We calculated the surface energy, ionisation energy, band gap and electron affinity of 8 films that contain phosphorus with PBEsol, using Quantum ESPRESSO 7.5. The table collects the results.

| crystal | crystal structure | film | surface energy (J/m²) | ionisation energy (eV) | band gap (eV) | electron affinity (eV) |
|---|---|---|---|---|---|---|
| Ga5As2P3(100) | C2 | 4.4 Å | 1.264 | 4.764 | 0.178 | 4.6 |
| Al2In3P5(100) | I-4m2 | 6.1 Å | 0.851 | 5.252 | 0.327 | 4.9 |
| GaIn2As2P(010) | Imm2 | 8.3 Å | 0.618 | 4.893 | 0.795 | 4.1 |
| BP(10-10) | wurtzite | 5.5 Å | 1.634 | 5.444 | 0.859 | 4.6 |
| Al3Ga2AsP4(11-20) | R3m | 7.8 Å | 0.890 | 5.512 | 1.151 | 4.4 |
| In2AsP(110) | I-42d | 4.2 Å | 0.507 | 5.233 | 1.591 | 3.6 |
| AlGaInP3(010) | Imm2 | 4.0 Å | 0.682 | 5.535 | 1.669 | 3.9 |
| GaIn2P3(100) | Imm2 | 4.0 Å | 0.594 | 5.434 | 1.737 | 3.7 |

The band gap ranges from 0.178 eV for Ga5As2P3(100) up to 1.737 eV for GaIn2P3(100). Crystals with a larger band gap mostly have a smaller electron affinity. Al2In3P5(100) and Ga5As2P3(100) go against this. Al2In3P5(100) has the larger band gap, 0.327 eV to 0.178 eV, while its electron affinity of 4.9 eV is larger than the 4.6 eV of Ga5As2P3(100).